For this exercise we take 10 crystals of space group Fm-3m that contain oxygen and tabulate their lattice parameter a, maximum atomic spin moment, density and degree of spin polarisation near the Fermi level, values that were calculated with PBEsol using Quantum ESPRESSO 7.5.

| crystal | a (Å) | max. spin moment of an atom (μB) | density (g/cm³) | degree of spin polarisation (%) |
|---|---|---|---|---|
| Ba2FePbO6 | 8.1908 | 2.6 | 7.7 | 28 |
| Ba2CuWO6 | 8.0693 | 0.6 | 7.8 | 83 |
| Ba2MgReO6 | 8.0392 | 0.3 | 7.4 | 44 |
| Ba2CoWO6 | 8.0335 | 2.6 | 7.9 | 100 |
| Sr2FeMoO6 | 7.8549 | 3.5 | 5.8 | 98 |
| Ca2ScRuO6 | 7.8499 | 1.1 | 4.4 | 20 |
| Sr2TiReO6 | 7.8148 | 0.1 | 7.0 | 6 |
| BaLaFe2O6 | 7.7166 | 2.7 | 7.0 | 41 |
| Sr2FeCoO6 | 7.5503 | 2.5 | 6.0 | 62 |
| CaFe2GeO6 | 7.4290 | 2.5 | 5.2 | 32 |

As a rule, though not without exceptions, a larger lattice parameter a goes together with a higher density in this table. A case that runs against it is Ca2ScRuO6, whose lattice parameter a of 7.8499 Å exceeds the 7.5503 Å of Sr2FeCoO6, while its density of 4.4 g/cm³ is lower than the value for Sr2FeCoO6, 6.0 g/cm³. The 5 crystals that contain barium have a mean density of 7.6 g/cm³, while the others average 5.7 g/cm³. The density ranges from 4.4 g/cm³ for Ca2ScRuO6 up to 7.9 g/cm³ for Ba2CoWO6.